# Calculated density, density of states near the Fermi level, mean nearest-neighbour distance and lattice parameter b of crystals of space group C2/m that contain molybdenum

The following table gives calculated values of density, density of states near the Fermi level, mean nearest-neighbour distance and lattice parameter b for 7 crystals of space group C2/m that contain molybdenum. All values were obtained with rev-vdW-DF2 in CP2K.

```
crystal	density (g/cm³)	DOS within 0.2 eV of the Fermi level (states/eV per atom)	mean nearest-neighbour distance (Å)	b (Å)
PtMoTe4	8.23	0.5	2.75	3.80
W2Mo3	13.77	0.5	2.73	4.48
Ta2Mo3	13.07	0.6	2.72	4.52
Ti2Mo3	8.06	1.0	2.69	4.45
PtMoSe4	7.78	0.6	2.56	3.55
HfMoS4	5.69	0.6	2.47	3.40
PtMoS4	6.25	0.5	2.42	3.40
```

In the series PtMoS4 3.40 Å, PtMoSe4 3.55 Å, PtMoTe4 3.80 Å, a single element is replaced by the next one down its group, and the lattice parameter b rises at each step. Crystals with a larger lattice parameter b tend, on the whole, to have a higher density as well.

Ta2Mo3 departs from this tendency. Its lattice parameter b is larger than that of W2Mo3 (4.52 Å against 4.48 Å), yet its density is lower (13.07 g/cm³ against 13.77 g/cm³). Of the crystals in the table, 3 contain platinum. Their mean lattice parameter b is 3.58 Å, while that of the remaining crystals is 4.21 Å.